### Crystals of space group Cccm that contain gallium: lattice parameter a and lattice parameter b

For 10 crystals of space group Cccm that contain gallium, lattice parameter a and lattice parameter b were computed. The method was PET-OMat-S, and the program was UPET 0.3.1. The table shows the results.

| crystal | a (Å) | b (Å) |
|---|---|---|
| BaGa2Te4 | 6.84 | 12.28 |
| SrGa2Te4 | 6.81 | 11.86 |
| Ga2PbTe4 | 6.78 | 11.72 |
| CaGa2Te4 | 6.78 | 11.54 |
| SrAl3Ga | 6.33 | 11.12 |
| SrGa2S4 | 6.07 | 10.60 |
| Ga2CdS4 | 6.06 | 10.11 |
| CaGa2S4 | 6.05 | 10.23 |
| ZnGa2S4 | 6.05 | 9.94 |
| MgGa2S4 | 6.04 | 9.87 |

A larger lattice parameter a mostly goes with a larger lattice parameter b. Ga2CdS4 and CaGa2S4 break the trend. The lattice parameter a is larger for Ga2CdS4 (6.06 Å) than for CaGa2S4 (6.05 Å). The lattice parameter b is smaller for Ga2CdS4 (10.11 Å) than for CaGa2S4 (10.23 Å). BaGa2Te4 has the largest lattice parameter b in the table, 12.28 Å. The smallest lattice parameter b belongs to MgGa2S4, with 9.87 Å.